Formation energy and maximum atomic spin moment computed for crystals of space group P4mm

The formation energy and maximum atomic spin moment of 15 crystals of space group P4mm are given in the table. All of them were obtained from calculations with PBEsol in VASP 6.6.1.

| crystal | formation energy (eV/atom) | max. spin moment of an atom (μB) |
|---|---|---|
| MnFeCoPt | -0.06 | 3.39 |
| Ba2CoNiTe4 | -0.88 | 0.00 |
| LaSmSb2Te2 | -1.19 | 5.32 |
| Fe7CoNi5Pd | -0.02 | 2.66 |
| Mn3Se2 | -0.15 | 2.49 |
| Mg2ZnCoO4 | -1.89 | 2.50 |
| MnCoPt6 | -0.18 | 3.65 |
| Na2Mn2CS | -0.22 | 1.07 |
| BiFeO3 | -1.23 | 3.75 |
| FeNi3Pt4 | -0.09 | 3.00 |
| AlFeCoNi | -0.29 | 2.75 |
| Mn3GaCo3Pb | 0.19 | 3.10 |
| CrInFeCu | 0.41 | 2.73 |
| Fe7Co4Ni3 | 0.03 | 2.71 |
| EuIn2Ge2 | -0.18 | 6.58 |

In this table the maximum atomic spin moment and the formation energy show no clear relation to each other. Mn3Se2 and Mg2ZnCoO4 have nearly the same maximum atomic spin moment (2.49 μB and 2.50 μB), but their formation energy differs clearly: -0.15 eV/atom against -1.89 eV/atom.

Calculations of this sort don't establish that each crystal can be made, and some of them exist only on paper.